## Calculated maximum atomic spin moment and minimum direct gap for crystals of three elements

In the following table, 6 crystals of three elements are compared by their maximum atomic spin moment and minimum direct gap. These values come from calculations with r2SCAN+rVV10 in VASP 6.6.1. The crystal structures used here had been relaxed beforehand with a different method, r2SCAN.

| crystal | structure | max. spin moment of an atom (μB) | minimum direct gap (eV) |
|---|---|---|---|
| MnCO3 | R-3c | 4.561 | 3.4 |
| MnGeO3 | R-3 | 4.505 | 2.1 |
| FeBO3 | R-3c | 4.109 | 1.7 |
| BaFe2S4 | I4/m | 3.243 | 1.5 |
| LaCrS3 | R-3c | 2.944 | 0.8 |
| LaCrSe3 | R-3c | 3.107 | 0.3 |

When the crystals are compared, those with a larger minimum direct gap usually also show a larger maximum atomic spin moment, though there may be exceptions. LaCrS3 departs from this tendency: its minimum direct gap is larger than that of LaCrSe3 (0.8 eV against 0.3 eV), yet its maximum atomic spin moment is smaller (2.944 μB against 3.107 μB).